Results for point defects in crystals that contain aluminium: distance to the site's neighbours and maximum gap near the Fermi level

Each of the 17 point defects in crystals that contain aluminium below is given with its distance to the site's neighbours and maximum gap near the Fermi level. These were calculated with LDA in CP2K.

| crystal | crystal structure | defect | mean distance to neighbours (Å) | max. gap near the Fermi level (eV) |
|---|---|---|---|---|
| AlGaO3 | Cm | 16.7% Sn | 2.12 | 2.555 |
| ZnAl4CdO8 | F-43m | 12.5% Ge | 2.04 | 2.424 |
| AlGaIn2O6 | P-6m2 | 5.56% F | 2.07 | 1.663 |
| Al5InN6 | Cm | Pb-doped, cell of 24 atoms | 2.23 | 1.479 |
| GaAlP2 | P-4m2 | Mg-doped, cell of 32 atoms | 2.47 | 1.476 |
| AlAs | zinc blende | Cd-doped, cell of 32 atoms | 2.57 | 1.394 |
| Al2GaAs2P | I-4m2 | 10% Se | 2.52 | 1.377 |
| Al5AsP4 | R3m | S-doped, cell of 30 atoms | 2.41 | 1.200 |
| AlGaAsP | Pmm2 | 12.5% Zn | 2.37 | 1.113 |
| AlInP2 | R3m | Hg-doped, cell of 28 atoms | 2.49 | 1.069 |
| Al2AsP | Pm | Bi-doped, cell of 48 atoms | 2.60 | 1.054 |
| AlGa3P4 | P-42m | 8.33% Si, +2.4% biaxial strain in the (001) plane | 2.29 | 0.851 |
| Ga3AlAs4 | Pmm2 | In-doped, cell of 32 atoms | 2.58 | 0.686 |
| Al2SbAs | R3m | 6.25% Si | 2.40 | 0.583 |
| Al2PN | P3m1 | Pb-doped, cell of 36 atoms | 2.53 | 0.575 |
| AlIn3As2P2 | Pmm2 | 8.33% Hg | 2.55 | 0.417 |
| AlGaIn3P5 | Imm2 | 20% Se | 2.63 | 0.385 |

At 2.555 eV, the maximum gap near the Fermi level of AlGaO3 with 16.7% Sn is the largest here. The maximum gap near the Fermi level of AlGaIn3P5 with 20% Se, 0.385 eV, is the smallest. In general, the larger the distance to the site's neighbours, the smaller the maximum gap near the Fermi level.

Compare Cd-doped AlAs and Al2SbAs with 6.25% Si. The distance to the site's neighbours is larger for Cd-doped AlAs (2.57 Å) than for Al2SbAs with 6.25% Si (2.40 Å). The maximum gap near the Fermi level is larger for Cd-doped AlAs (1.394 eV) than for Al2SbAs with 6.25% Si (0.583 eV). Al2GaAs2P with 10% Se against AlGa3P4 with 8.33% Si is a further exception. For Al2GaAs2P with 10% Se the distance to the site's neighbours is 2.52 Å, for AlGa3P4 with 8.33% Si it is 2.29 Å, so Al2GaAs2P with 10% Se has the larger distance to the site's neighbours. The maximum gap near the Fermi level of Al2GaAs2P with 10% Se is 1.377 eV, which is larger than 0.851 eV.